### Crystals that contain tin: bulk modulus, elastic constant C13 and elastic constant C33

Here are the calculated bulk modulus, elastic constant C13 and elastic constant C33 of 10 crystals that contain tin. Method: LDA, run in CP2K.

```
crystal      structure  bulk modulus (GPa)  C13 (GPa)  C33 (GPa)
Al2CdSnO6        P-3m1                 126      130.4      106.1
Ag2HgSnSe4       I-42m                  59       53.9       71.2
Si4GeSn          I-4m2                  82       53.6      138.2
Si5Sn3           P-4m2                  72       49.1      118.0
SnSb2Te2Se2       R-3m                  58       48.8       76.6
GeSn2C             R3m                  78       43.4      180.1
Ge2SnSe3          P3m1                  51       34.4       58.3
Si3Sn             P3m1                  78       31.3      182.2
SnSe2        CdI2 type                  38       22.9       30.5
Cs2HgSnTe4       I-42m                  21       11.1       48.8
```

In most cases, the crystal with the higher elastic constant C33 also has the higher bulk modulus. The trend fails for GeSn2C and Al2CdSnO6. GeSn2C has the higher elastic constant C33 of the two, 180.1 GPa against 106.1 GPa. Still, its bulk modulus is lower, at 78 GPa against 126 GPa.